### Band gap and surface energy, computed for films that contain gallium

This table contains 9 films that contain gallium with their band gap and surface energy, calculated with r2SCAN in VASP.

| crystal | crystal structure | film | band gap (eV) | surface energy (J/m²) |
|---|---|---|---|---|
| Ti2GaC(11-20) | P6_3/mmc | 7.6 Å | 0.000 | 2.5 |
| Ti3Ga(0001) | P6_3/mmc | 20.7 Å | 0.000 | 2.1 |
| GaB2N3(100) | Imm2 | 8.2 Å | 2.561 | 1.6 |
| Ga2O3(001) | C2/m | 11.3 Å | 1.735 | 1.4 |
| ScGaCu2O4(11-20) | P-3m1 | 4.6 Å | 1.061 | 1.2 |
| GaAu(100) | Pnma | 9.1 Å | 0.000 | 0.9 |
| Ga2InP3(10-10) | P6_3mc | 6.8 Å | 1.481 | 0.7 |
| Al2Ga3InSb6(010) | Cm | 19.7 Å | 0.757 | 0.6 |
| GaTlSe2(100) | I4/mcm | 8.0 Å | 1.200 | 0.2 |

Among the crystals listed, surface energy is highest for Ti2GaC(11-20) and lowest for GaTlSe2(100), with 2.5 J/m² and 0.2 J/m² respectively. No clear dependence of surface energy on band gap is apparent in these data.